**Crystals of four elements: mean nearest-neighbour distance and formation energy**

We calculate the mean nearest-neighbour distance and formation energy of 13 crystals of four elements. We use SevenNet-l3i5 and run the calculations in SevenNet. The table below shows the results. The mean atomic mass is not a calculated result. It follows from the formula alone.

```
crystal,mean atomic mass (u),mean nearest-neighbour distance (Å),formation energy (eV/atom)
Cd6Te3Se2S (Cm),103.94,2.7026,-0.53
NbPb2BiO6 (I4/m),81.23,2.1778,-1.61
ZrHfPb2O6 (P4mm),78.01,2.1478,-2.50
NbWCN (P3m1),75.69,2.1957,-0.31
LiHf4CuS8 (F-43m),74.35,2.3939,-1.44
ZrNbPb2O6 (Fm-3m),69.45,2.2277,-2.15
ZrTi2Pb3O9 (Pmm2),63.50,2.0272,-2.35
CoNiSiGe (Pmc2_1),54.59,2.3170,-0.42
ZnAl2PbO6 (P-6m2),42.25,2.0383,-1.47
Sc4Se2SO3 (C2),41.78,2.2612,-2.40
SiGeSnO6 (P2),35.05,1.7011,-1.86
AlIn2B3N6 (P31m),31.09,1.6889,-0.20
Li2SbAsO6 (R-3),30.66,1.9276,-1.62
```

The mean nearest-neighbour distance neither rises nor falls in any clear way with the formation energy here. ZrHfPb2O6 shows the lowest formation energy, -2.50 eV/atom. AlIn2B3N6 shows the highest, -0.20 eV/atom. Group the crystals. Those that contain oxygen (8 of them) average -2.00 eV/atom in formation energy. The remaining ones average -0.58 eV/atom.